Calculated defect formation energy and gap between filled and empty levels of point defects in crystals that contain indium

Calculations with r2SCAN in VASP 6.6.1 provided the defect formation energy and gap between filled and empty levels of 6 point defects in crystals that contain indium, which are listed in the table below.

```
crystal      crystal structure                                               defect  defect formation energy (eV)  gap between filled and empty levels (eV)
In6AsP5                   C222                     H interstitial, cell of 25 atoms                          1.83                                      0.00
Hf2InPt2Sb               I-42d                         In vacancy, cell of 23 atoms                          3.95                                      0.00
ScAlInN3                  P3m1  N vacancy (next to 3 In and 3 Sc), cell of 23 atoms                          3.35                                      0.00
Ga4In3Sb6As                 Cm    As-on-Ga antisite (site 1 of 4), cell of 28 atoms                          1.52                                      0.13
GaInAs2                    R3m                  In-on-Ga antisite, cell of 28 atoms                          0.01                                      0.19
ScInN2                  Pmc2_1                         Sc vacancy, cell of 31 atoms                         10.17                                      0.47
```

Within this set, the defect formation energy does not follow the gap between filled and empty levels in any clear way.

Each defect is neutral. Its energy is taken for atoms exchanged with the pure elements.